## Point defects in crystals that contain tungsten: change in volume per atom and distance to the site's neighbours

Listed here are 12 point defects in crystals that contain tungsten together with their change in volume per atom and distance to the site's neighbours, each obtained from a rev-vdW-DF2 calculation in VASP 6.6.1.

```
crystal      crystal structure                      defect  change in volume (%)  mean distance to neighbours (Å)
WMoSe3S                   P3m1  As-doped, cell of 24 atoms                  0.01                           2.5450
NbWSe2S2                 P-6m2                      25% Cl                 -1.66                           2.5231
NbW3Se8                   Pmm2                     6.25% P                 -1.08                           2.4251
WMoTeSe3                  P3m1  Fe-doped, cell of 36 atoms                 -0.37                           2.4510
WSe2                  P6_3/mmc  Pt-doped, cell of 24 atoms                  1.90                           2.5766
WMoTe3S                   P3m1                     8.33% I                 -0.30                           2.7561
WMo3Te6Se2                  Pm                    8.33% Bi                 -0.16                           2.8780
W2Mo2Te3Se5               P3m1   P-doped, cell of 36 atoms                 -1.09                           2.4320
W2Te3Se                   P3m1                      25% Ta                  1.56                           2.6994
WMo3Te8                     Pm  Se-doped, cell of 24 atoms                 -0.78                           2.5415
WMoTe2S2                  P3m1   N-doped, cell of 24 atoms                 -0.86                           2.0006
CrWSe4                   P-6m2  As-doped, cell of 24 atoms                 -1.30                           2.5366
```

Crystals with a larger change in volume per atom mostly also have a larger distance to the site's neighbours. N-doped WMoTe2S2 goes against this trend. Its change in volume per atom is larger than that of NbWSe2S2 with 25% Cl, -0.86 % against -1.66 %. Yet its distance to the site's neighbours is smaller, 2.0006 Å against 2.5231 Å. The distance to the site's neighbours ranges from 2.0006 Å for N-doped WMoTe2S2 to 2.8780 Å for WMo3Te6Se2 with 8.33% Bi.